The density and lattice parameter a of 13 crystals with the fluorite structure were calculated with GPAW at the WC level and are collected in the table.

```
crystal  density (g/cm³)  a (Å)
HfO2              10.864  5.049
ZrS2               4.350  6.190
ZrO2               6.332  5.056
ZrSe2              5.996  6.511
TiO2               4.832  4.788
PbF2               8.020  5.878
CeO2               7.221  5.410
LuH2               9.653  4.957
LaH2               5.342  5.596
CoSi2              5.043  5.332
SnO2               7.651  5.077
CrSi2              4.068  5.610
ScH2               2.962  4.722
```

- The density and the lattice parameter a do not appear to be related here in any clear way.
- Of these crystals, ZrSe2 has the largest lattice parameter a, at 6.511 Å, whilst ScH2 has the smallest lattice parameter a, at 4.722 Å.
- Down the group the lattice parameter a climbs steadily: ZrO2 5.056 Å, ZrS2 6.190 Å, ZrSe2 6.511 Å.
- The 3 crystals that contain zirconium have a mean lattice parameter a of 5.919 Å, against 5.242 Å for the rest.